### Calculated ionisation energy, minimum direct gap and electron affinity of films with (11-20) faces

The table below lists the ionisation energy, minimum direct gap and electron affinity I have calculated so far for 14 films with (11-20) faces, using PBE in GPAW 26.7.0. For the structures I used geometries previously relaxed with r2SCAN.

| crystal | crystal structure | film | ionisation energy (eV) | minimum direct gap (eV) | electron affinity (eV) |
|---|---|---|---|---|---|
| HfSiC2(11-20) | R3m | 9.8 Å | 3.72 | 0.92 | 2.9 |
| Cd2PI(11-20) | P3m1 | 4.3 Å | 5.54 | 2.62 | 3.3 |
| NaCNO(11-20) | R3m | 5.2 Å | 5.89 | 4.46 | 1.4 |
| AlGaBAs3(11-20) | P3m1 | 3.8 Å | 5.31 | 1.68 | 3.6 |
| SiGe3(11-20) | R3m | 6.0 Å, H-capped | 4.52 | 1.59 | 3.0 |
| Ba2PCl(11-20) | R-3m | 6.9 Å | 2.87 | 0.59 | 2.3 |
| In2SbP(11-20) | P3m1 | 8.9 Å | 4.83 | 1.11 | 3.7 |
| NaYS2(11-20) | R-3m | 9.8 Å | 4.71 | 1.87 | 2.8 |
| BaS(11-20) | NiAs type | 6.6 Å | 3.83 | 1.54 | 2.3 |
| GeSnSeS(11-20) | R3m | 6.0 Å | 4.82 | 1.31 | 3.9 |
| Pb2SeS(11-20) | R-3m | 8.6 Å | 4.40 | 1.30 | 3.2 |
| BaAgAs(11-20) | P6_3/mmc | 9.0 Å | 3.33 | 0.42 | 2.9 |
| KSn2AsBr2(11-20) | P-6m2 | 4.2 Å | 4.43 | 1.39 | 3.2 |
| PbS(11-20) | P6_3mc | 8.2 Å | 4.60 | 1.42 | 3.5 |

On the whole, a larger minimum direct gap is mostly found in the crystals whose ionisation energy is higher. The trend does not hold for In2SbP(11-20) and BaS(11-20). Although the ionisation energy of In2SbP(11-20) is higher (4.83 eV compared with 3.83 eV), its minimum direct gap of 1.11 eV is smaller than the 1.54 eV of BaS(11-20). The mean minimum direct gap differs between the two groups, at 0.85 eV for the 3 crystals that contain barium and 1.79 eV for all others. I find the largest minimum direct gap for NaCNO(11-20), at 4.46 eV, and the smallest minimum direct gap for BaAgAs(11-20), at 0.42 eV.